The table below lists the density of states near the Fermi level and net spin moment per atom of 12 films that contain platinum, calculated with WC in FLEUR. The crystal structures were relaxed beforehand with PBE.

| crystal | crystal structure | film | DOS within 0.2 eV of the Fermi level (states/eV per atom) | net moment per atom (μB) |
|---|---|---|---|---|
| Ni2Pd3Pt5(101) | – | 11 Å, Ni at the surface | 2.0 | 0.4 |
| NiPdPt2(110) | Pmmm | 8.9 Å | 1.7 | 0.4 |
| Ni3Pt(111) | Cu3Au type | 6.3 Å | 1.9 | 0.7 |
| AlCo2Ni2Pt(001) | – | 13 Å, Al at the surface | 1.2 | 0.7 |
| Co2Ni2AuPt(001) | – | 13 Å, Au at the surface | 1.3 | 0.9 |
| Co2Ni2PdPt(001) | – | 13 Å, Pd at the surface | 1.3 | 1.0 |
| CoNiPt(001) | – | 13 Å, Pt at the surface | 1.3 | 1.0 |
| MnPt3(111) | Cu3Au type | 6.8 Å | 1.1 | 1.1 |
| CoPt(101) | P4/mmm | 10.9 Å | 1.2 | 1.2 |
| Co2PdPt(110) | Pmmm | 4.4 Å | 1.4 | 1.2 |
| Fe2NiPt3(001) | P2/m | 13.2 Å | 1.0 | 1.3 |
| FeCo2Pt(110) | – | 8 Å, Pt at the surface | 1.1 | 1.7 |

As a rule, though not in every case, the density of states near the Fermi level is lower where the net spin moment per atom is larger. Co2PdPt(110) and AlCo2Ni2Pt(001) go against this tendency. Co2PdPt(110) has the larger net spin moment per atom (1.2 μB against 0.7 μB), yet its density of states near the Fermi level is higher (1.4 states/eV per atom against 1.2 states/eV per atom). Of the crystals listed, Ni2Pd3Pt5(101) has the highest density of states near the Fermi level (2.0 states/eV per atom) and Fe2NiPt3(001) the lowest (1.0 states/eV per atom). The mean density of states near the Fermi level is 1.6 states/eV per atom among the 4 crystals that contain palladium and 1.3 states/eV per atom among the rest.